6 crystals of the CdI2 type. Columns: Young's modulus, elastic constant C11 and elastic constant C13. Values calculated with PBE+D3(BJ), run in the unnamed plane-wave code. The mean atomic mass column comes from the formula, not from the calculations.

| crystal | mean atomic mass (u) | Young's modulus (GPa) | C11 (GPa) | C13 (GPa) |
|---|---|---|---|---|
| MgCl2 | 32 | 31.42 | 72.12 | 6.7 |
| HfSe2 | 112 | 64.53 | 119.10 | 8.6 |
| ZrS2 | 52 | 67.36 | 136.92 | 8.8 |
| HfS2 | 81 | 68.47 | 144.16 | 8.0 |
| TiS2 | 37 | 84.84 | 147.69 | 11.7 |
| PtS2 | 86 | 115.84 | 229.81 | 31.7 |

Sorting by Young's modulus reproduces the order by elastic constant C11 without exception. Young's modulus along the group: TiS2 84.84 GPa, ZrS2 67.36 GPa, HfS2 68.47 GPa. Not monotonic. PtS2 has the highest Young's modulus in the table, 115.84 GPa. MgCl2 has the lowest, 31.42 GPa.